### Table of volume per atom and lattice parameter b for crystals of space group Amm2

For 7 crystals of space group Amm2, the volume per atom and lattice parameter b were calculated with PBEsol+D3(BJ) in SIESTA 5.4.2. The results are listed in the table below.

| crystal | volume per atom (Å³) | b (Å) |
|---|---|---|
| Ga4SbAs2P | 23.258 | 8.08 |
| Al4SbAs2P | 23.465 | 8.11 |
| ZnCdS2O8 | 11.357 | 6.50 |
| In4SbAs2P | 28.659 | 8.67 |
| SrCdS2O8 | 13.008 | 6.95 |
| CaCdS2O8 | 12.121 | 6.81 |
| MgCdS2O8 | 11.409 | 6.58 |

No crystal in the table exceeds the volume per atom of In4SbAs2P, which is 28.659 Å³, and none falls below that of ZnCdS2O8, which is 11.357 Å³. Every crystal occupies the same rank in lattice parameter b as in volume per atom. The members of the series MgCdS2O8 11.409 Å³, CaCdS2O8 12.121 Å³, SrCdS2O8 13.008 Å³ differ in a single element, taken from successive periods of one group. The volume per atom grows from each member to the next. Of the crystals in the table, 4 contain sulfur. Their mean volume per atom is 11.974 Å³, against 25.127 Å³ for the remaining crystals.